**The maximum atomic spin moment and mean nearest-neighbour distance of films with (100) faces**

Here we collect calculated values of the maximum atomic spin moment and mean nearest-neighbour distance for 7 films with (100) faces. Every value comes from PBE calculations run in SIESTA 5.4.2.

| crystal | crystal structure | film | max. spin moment of an atom (μB) | mean nearest-neighbour distance (Å) |
|---|---|---|---|---|
| CoNi3PtRu(100) | – | 13 Å, Ru at the surface | 1.958 | 2.512 |
| VPt3(100) | I4/mmm | 5.8 Å | 1.982 | 2.702 |
| CoNi3Pt2(100) | – | 13 Å, Pt at the surface | 1.967 | 2.530 |
| CoCu2(100) | I4/mmm | 6.1 Å | 1.803 | 2.420 |
| VO2(100) | P4_2/mnm | 6.8 Å | 1.469 | 1.827 |
| AlCoNi3Pt(100) | – | 13 Å, Al at the surface | 1.830 | 2.502 |
| AlCo2Ni(100) | I4/mmm | 5.3 Å | 1.440 | 2.472 |

The maximum atomic spin moment and the mean nearest-neighbour distance tend to rise together: a larger maximum atomic spin moment mostly goes with a larger mean nearest-neighbour distance. The trend does not hold for CoCu2(100) and AlCo2Ni(100). Although the maximum atomic spin moment of CoCu2(100) is larger (1.803 μB against 1.440 μB), its mean nearest-neighbour distance of 2.420 Å is smaller than the 2.472 Å of AlCo2Ni(100). For the maximum atomic spin moment, the extremes are VPt3(100) (1.982 μB) and AlCo2Ni(100) (1.440 μB), the former being the largest and the latter the smallest.